Density of states near the Fermi level, mean nearest-neighbour distance and formation energy of crystals that contain niobium

For 9 crystals that contain niobium, the density of states near the Fermi level, mean nearest-neighbour distance and formation energy listed here come from calculations with LDA, carried out in GPAW 26.7.0.

| crystal | DOS within 0.2 eV of the Fermi level (states/eV per atom) | mean nearest-neighbour distance (Å) | formation energy (eV/atom) |
|---|---|---|---|
| KYNb2O6 (I-42m) | 0.4 | 2.0904 | -3.0607 |
| NbO2 (fluorite) | 1.1 | 2.1175 | -2.7926 |
| KLaNb2O6 (I-42m) | 0.3 | 2.1198 | -3.1478 |
| TaNb2N3 (P-6m2) | 0.1 | 2.1952 | -1.5848 |
| TaNbC2 (R-3m) | 0.3 | 2.2018 | -0.6828 |
| Nb2GaC (P6_3/mmc) | 0.4 | 2.3095 | -0.6349 |
| TiNbSi4 (F222) | 0.3 | 2.5211 | -0.6511 |
| Nb3Ge (Pm-3n) | 1.3 | 2.6050 | -0.3422 |
| ScNbSe4 (P-6m2) | 1.0 | 2.6154 | -0.9538 |

As a rule, crystals with a higher formation energy here also have a larger mean nearest-neighbour distance, though the pattern is not without exceptions. The comparison between Nb2GaC and ScNbSe4 breaks the pattern. The formation energy is -0.6349 eV/atom for Nb2GaC and -0.9538 eV/atom for ScNbSe4, but the mean nearest-neighbour distance of Nb2GaC, 2.3095 Å, is smaller than the 2.6154 Å found for ScNbSe4. The 3 crystals in the table that contain oxygen have a mean formation energy of -3.0004 eV/atom, compared with -0.8083 eV/atom for the rest. At one end of the range stands Nb3Ge, whose formation energy of -0.3422 eV/atom is the highest here. At the other end is KLaNb2O6, with -3.1478 eV/atom.